## Calculated distance to the site's neighbours and maximum atomic spin moment, point defects in crystals that contain aluminium

For 6 point defects in crystals that contain aluminium I ran PBE+D3(BJ) calculations in the unnamed plane-wave code. The table gives the resulting distance to the site's neighbours and maximum atomic spin moment.

```
crystal,crystal structure,defect,mean distance to neighbours (Å),max. spin moment of an atom (μB)
AlS,P6_3mc,"Sb-doped, cell of 48 atoms",2.6017,0.193
Al2PBrCl2,P2/m,"Zr-doped, cell of 24 atoms",2.5526,0.388
AlGaIn2Se3S,P3m1,"Fe-doped, cell of 32 atoms",2.3900,2.774
Al4Se3S,P3m1,25% As,2.4121,0.143
Al2SeS,P-6m2,"P-doped, cell of 72 atoms",2.3003,0.168
Al3Tl3TeSe5,Cm,"Ti-doped, cell of 36 atoms",2.5997,0.746
```

Of all entries, Fe-doped AlGaIn2Se3S has the largest maximum atomic spin moment (2.774 μB) and Al4Se3S with 25% As the smallest (0.143 μB). The maximum atomic spin moment and the distance to the site's neighbours show no clear connection here.